## Computed distance to the site's neighbours and substitution energy for cadmium-doped crystals

We calculated the distance to the site's neighbours and substitution energy of 12 cadmium-doped crystals using MACE-MPA-0 as implemented in MACE 0.3.16, and the results are collected in the following table.

| crystal | crystal structure | defect | mean distance to neighbours (Å) | substitution energy (eV) |
|---|---|---|---|---|
| In2AsN | R3m | Cd-doped, cell of 28 atoms | 2.4355 | 0.3 |
| GaInSbN | R3m | Cd-doped, cell of 28 atoms | 2.1851 | 1.0 |
| AlGa3Sb4 | P-43m | Cd-doped, cell of 32 atoms | 2.8252 | 0.4 |
| MgZnSe2 | P3m1 | Cd-doped, cell of 36 atoms | 2.6904 | 0.1 |
| Al3GaO6 | R-3 | Cd-doped, cell of 40 atoms | 2.1975 | 3.6 |
| Li3P | P6_3/mmc | Cd-doped, +2% biaxial strain in the (0001) plane, cell of 72 atoms | 2.7939 | 0.7 |
| Al5CoW2 | P4/mmm | Cd-doped, cell of 32 atoms | 2.8408 | 1.7 |
| Sc4Se3S3 | – | Cd-doped, sheet, cell of 20 atoms | 2.9526 | 3.1 |
| TiAl | P4/mmm | Cd-doped, cell of 32 atoms | 2.8886 | 1.0 |
| GaInCu2Se4 | I-4 | Cd-doped, cell of 32 atoms | 2.6773 | 0.3 |
| Al2AsP | P-4m2 | Cd-doped, cell of 32 atoms | 2.6100 | 1.3 |
| AlCoAg | P3m1 | Cd-doped, cell of 27 atoms | 2.9234 | -0.3 |

Within this table, the distance to the site's neighbours and the substitution energy show no clear relation to each other. The substitution energy ranges from -0.3 eV for Cd-doped AlCoAg to 3.6 eV for Cd-doped Al3GaO6. A similar distance to the site's neighbours, 2.1851 Å for Cd-doped GaInSbN and 2.1975 Å for Cd-doped Al3GaO6, does not imply a similar substitution energy: the values are 1.0 eV and 3.6 eV. Defect energies are for neutral defects and for atoms exchanged with the pure elements.